Listed below are 16 crystals of two elements with their longitudinal speed of sound, volume per atom and Poisson's ratio, as obtained from PBEsol calculations in VASP.

| crystal | structure | longitudinal speed of sound (km/s) | volume per atom (Å³) | Poisson's ratio |
|---|---|---|---|---|
| BaSe3 | P-42_1m | 3.411 | 26.94 | 0.233 |
| Ti2Ag | I4/mmm | 5.237 | 16.55 | 0.334 |
| Ti3Pt | Pm-3n | 5.303 | 15.41 | 0.337 |
| Ti2Cd | I4/mmm | 4.841 | 17.59 | 0.340 |
| NaIn3 | Cu3Au type | 2.941 | 24.73 | 0.323 |
| EuO | rock salt | 4.806 | 15.27 | 0.239 |
| Y2O3 | P-4m2 | 6.080 | 15.32 | 0.320 |
| Si3C | Imm2 | 9.193 | 14.69 | 0.266 |
| InN | rock salt | 6.123 | 12.57 | 0.255 |
| ScNi | CsCl type | 5.748 | 15.25 | 0.316 |
| TiN | zinc blende | 8.688 | 11.80 | 0.327 |
| CoSe | rock salt | 4.916 | 14.21 | 0.388 |
| CdTe | R3m | 3.212 | 34.23 | 0.349 |
| CoCu3 | Pmm2 | 5.348 | 11.11 | 0.336 |
| Al2Co | Cmcm | 6.808 | 12.65 | 0.320 |
| WS2 | Fd-3m | 4.531 | 16.79 | 0.226 |

Crystals with a larger volume per atom tend to have a lower longitudinal speed of sound. An exception to this tendency is Si3C: its volume per atom is larger than that of CoCu3 (14.69 Å³ against 11.11 Å³), yet its longitudinal speed of sound is higher (9.193 km/s against 5.348 km/s). The 3 crystals that contain cobalt have a mean volume per atom of 12.66 Å³, the remaining ones a mean of 18.24 Å³.